VASP calculations with LAK gave the degree of spin polarisation near the Fermi level, density of states near the Fermi level and maximum atomic spin moment of the 13 crystals that contain calcium set out in the table. The crystal structures had been relaxed beforehand with PBEsol.

| crystal | structure | degree of spin polarisation (%) | DOS within 0.2 eV of the Fermi level (states/eV per atom) | max. spin moment of an atom (μB) |
|---|---|---|---|---|
| CaCrMoO6 | P312 | 100.0 | 0.428 | 2.12 |
| CaCoO3 | cubic perovskite | 69.8 | 0.540 | 2.23 |
| SrCaRu2O6 | I-42m | 99.4 | 0.260 | 1.40 |
| CaMnFeBi2 | I-4m2 | 52.7 | 0.691 | 3.69 |
| CaMnFeAs2 | I-4m2 | 1.7 | 0.482 | 3.30 |
| CaMnPb | P4/nmm | 48.7 | 0.578 | 4.12 |
| CaMnZn | P4/nmm | 3.9 | 0.516 | 3.79 |
| CaMnSn | P4/nmm | 39.5 | 0.562 | 3.97 |
| CaCoNiAs2 | I-4m2 | 7.3 | 0.315 | 1.46 |
| CaLa2CrO6 | R-3 | 100.0 | 0.513 | 2.09 |
| CaY2CrO6 | R-3 | 100.0 | 0.517 | 2.12 |
| SrCaScIrO6 | F-43m | 100.0 | 0.250 | 1.21 |
| Ca2CoAg | P4/mmm | 64.7 | 0.645 | 1.66 |

Maximum atomic spin moment and density of states near the Fermi level broadly go together here: a larger maximum atomic spin moment usually comes with a higher density of states near the Fermi level. Compare CaMnFeAs2 and Ca2CoAg. Although CaMnFeAs2 has the larger maximum atomic spin moment (3.30 μB, with 1.66 μB for Ca2CoAg), its density of states near the Fermi level is lower, at 0.482 states/eV per atom against 0.645 states/eV per atom.

Of the crystals listed, CaMnFeBi2 has the highest density of states near the Fermi level, at 0.691 states/eV per atom, whilst SrCaScIrO6 has the lowest, at 0.250 states/eV per atom. Taking only the 5 crystals that contain manganese gives a mean density of states near the Fermi level of 0.566 states/eV per atom. The rest of the table gives 0.433 states/eV per atom.